**Lattice parameter a and Young's modulus of crystals of the NiAs type**

This table gathers calculated values of lattice parameter a and Young's modulus for 10 crystals of the NiAs type. The calculations used r2SCAN and were run in the unnamed code.

| crystal | a (Å) | Young's modulus (GPa) |
|---|---|---|
| AlRu | 2.87 | 281.24 |
| TiAl | 2.88 | 138.00 |
| CrP | 3.07 | 369.51 |
| MoAs | 3.34 | 301.99 |
| ZrSe | 3.53 | 180.52 |
| PdGe | 3.69 | 78.31 |
| ZrTe | 3.76 | 147.35 |
| SiSn | 3.87 | 70.36 |
| SiPb | 3.98 | 53.02 |
| LaAs | 4.32 | 91.87 |

Crystals with a larger lattice parameter a tend to have a lower Young's modulus. An exception appears for CrP and AlRu, where CrP has the larger lattice parameter a (3.07 Å against 2.87 Å) but a higher Young's modulus (369.51 GPa against 281.24 GPa).

LaAs shows the largest lattice parameter a in the table, at 4.32 Å, while AlRu shows the smallest, at 2.87 Å. A similar lattice parameter a does not mean a similar Young's modulus: AlRu and TiAl have 2.87 Å and 2.88 Å, but 281.24 GPa and 138.00 GPa.